The bulk modulus, maximum zone-centre phonon frequency without LO shift and minimum optical phonon frequency of crystals of space group Cm

Using MACE with MACE-MPA-0, the bulk modulus, maximum zone-centre phonon frequency without LO shift and minimum optical phonon frequency were calculated for 11 crystals of space group Cm, and the table below gives the values.

```
crystal,bulk modulus (GPa),"max. phonon at Γ, no LO shift (cm⁻¹)",min. optical phonon at Γ (cm⁻¹)
WMo2Si5Ge,249,383.22,144
TiSiN2O,97,915.15,131
Ni3Cu5,150,249.22,116
Al5Cu3Rh2,130,372.17,88
Si3Ge2Sn3C4,99,692.22,72
In5Sb2As2P,47,292.84,38
TaSi5SnC5,158,744.44,36
GaCd2CuTe4,38,180.87,33
Mg2ZnCdTe4,36,246.51,32
ZrSnPb2Se6,14,258.80,25
GaSn11,45,126.58,24
```

In most cases, a crystal with a higher minimum optical phonon frequency also has a higher bulk modulus. An exception to the tendency is found in TiSiN2O and TaSi5SnC5, where the minimum optical phonon frequency is higher for TiSiN2O (131 cm⁻¹ versus 36 cm⁻¹) while the bulk modulus of TiSiN2O is lower (97 GPa versus 158 GPa). The 4 crystals that contain silicon have a mean bulk modulus of 151 GPa, the others one of 66 GPa. Calculations of this kind do not show whether all of these crystals can be made, and some of them exist only on paper.